Gap between filled and empty levels and maximum atomic spin moment for point defects in crystals that contain calcium

Here we collect 16 point defects in crystals that contain calcium. For each one the table gives the gap between filled and empty levels and maximum atomic spin moment, calculated with PBE using the unnamed code.

\begin{tabular}{lrrrr}
\hline
crystal & crystal structure & defect & gap between filled and empty levels (eV) & max. spin moment of an atom (μB) \\
\hline
CaMnF4 & I4/mcm & Ba-doped, cell of 24 atoms & 2.22 & 4.1 \\
CaSb2O6 & P-31m & 4.17\% N & 1.39 & 0.7 \\
CaH2 & Pnma & H vacancy (11-fold site), cell of 47 atoms & 0.86 & 0.0 \\
CsCaCl3 & Cmmm & Bi-doped, −1.5\% biaxial strain in the (110) plane, cell of 30 atoms & 0.76 & 0.3 \\
CaClF & P6\_3/mmc & F vacancy, cell of 23 atoms & 0.58 & 0.1 \\
Ca2NbBiO6 & Amm2 & W-doped, cell of 40 atoms & 0.40 & 0.2 \\
Ba3CaCl4F4 & I4mm & Cl vacancy (13-fold site), cell of 23 atoms & 0.39 & 0.0 \\
CaGa4O7 & C2/c & Ga vacancy (site 2 of 2), cell of 23 atoms & 0.36 & 0.6 \\
Ca2CdHgS4 & P3m1 & As-doped, cell of 32 atoms & 0.09 & 0.4 \\
Ba2CaMoO6 & I4/m & Mo vacancy, cell of 39 atoms & 0.02 & 0.9 \\
SrCa2F6 & I4/mmm & Sr vacancy, cell of 35 atoms & 0.00 & 0.2 \\
CaF2 & fluorite & Ca vacancy, cell of 23 atoms & 0.00 & 0.2 \\
Ca2Mg4AsN3 & Cm & La-doped, cell of 30 atoms & 0.00 & 0.0 \\
Ca3PbF8 & P4/mmm & Au-doped, cell of 48 atoms & 0.00 & 0.6 \\
CaGe2O5 & P-1 & Ge vacancy (site 3 of 3), cell of 31 atoms & 0.00 & 0.8 \\
BaSrCa2N2Cl2 & R3m & S-doped, cell of 32 atoms & 0.00 & 0.3 \\
\hline
\end{tabular}

In this table there is no clear relation between maximum atomic spin moment and gap between filled and empty levels.